Calculated volume per atom and band gap of crystals of space group R3m that contain phosphorus

The 10 crystals of space group R3m that contain phosphorus in the table below were calculated with rev-vdW-DF2 in CP2K, and for each we give the volume per atom and band gap.

| crystal | volume per atom (Å³) | band gap (eV) |
|---|---|---|
| ZnSiP2 | 19.6 | 0.000 |
| CdGeAsP | 25.6 | 0.000 |
| Y2Pt2SbP | 22.5 | 0.000 |
| Ga2In3As3P2 | 26.0 | 0.000 |
| SiPbP2 | 26.9 | 0.199 |
| SiSnP2 | 26.2 | 0.555 |
| AlIn4P5 | 25.3 | 0.670 |
| AlBP2 | 16.1 | 0.682 |
| K4ZnAsP | 35.1 | 0.749 |
| SiGeP2 | 23.5 | 0.848 |

Of all the entries, K4ZnAsP reaches the largest volume per atom (35.1 Å³), while AlBP2 has the smallest volume per atom (16.1 Å³). Comparing the band gap with the volume per atom, no clear trend emerges across these crystals. For AlIn4P5 and AlBP2 the band gap is nearly the same, 0.670 eV and 0.682 eV, whereas the volume per atom differs clearly: 25.3 Å³ for AlIn4P5 and 16.1 Å³ for AlBP2.